For this exercise I calculated the mean nearest-neighbour distance and density of 12 crystals that contain strontium with SevenNet-l3i5, running SevenNet, and collected the results in the table below. The mean atomic mass in the table is not a result of the calculations. It follows from the formula alone.

| crystal | mean nearest-neighbour distance (Å) | mean atomic mass (u) | density (g/cm³) |
|---|---|---|---|
| SrLa2Cu2O6 (I4/mmm) | 2.131 | 54 | 6.52 |
| SrCu2As2 (Fmmm) | 2.657 | 73 | 6.26 |
| Sr2MgWO6 (I4/m) | 2.102 | 48 | 6.17 |
| SrHgF3 (R3c) | 2.458 | 69 | 5.85 |
| Sr2CrO4 (I4/mmm) | 2.111 | 42 | 5.14 |
| Sr3Ti2O7 (I4/mmm) | 2.129 | 39 | 4.91 |
| Sr2Zr2Se5S (Amm2) | 2.797 | 78 | 4.70 |
| SrVN2 (P2_1/c) | 2.036 | 42 | 4.51 |
| Sr2TiSi2O8 (P4bm) | 1.792 | 31 | 3.67 |
| SrHF (half-Heusler) | 2.517 | 36 | 3.64 |
| SrCaC2O6 (Pmc2_1) | 1.535 | 25 | 3.21 |
| SrCl2 (I4_1/amd) | 2.906 | 53 | 2.32 |

Of all entries, SrCl2 has the largest mean nearest-neighbour distance, at 2.906 Å, and SrCaC2O6 the smallest, at 1.535 Å. As a rule, where the mean atomic mass is higher, the mean nearest-neighbour distance is larger too. Compare Sr2MgWO6 with SrHF: with mean atomic mass values of 48 u and 36 u, the mean atomic mass of Sr2MgWO6 is higher. Its mean nearest-neighbour distance, however, is smaller, at 2.102 Å against 2.517 Å. A similar mean atomic mass does not guarantee a similar mean nearest-neighbour distance. For SrLa2Cu2O6 I get 54 u and 2.131 Å, for SrCl2 53 u and 2.906 Å.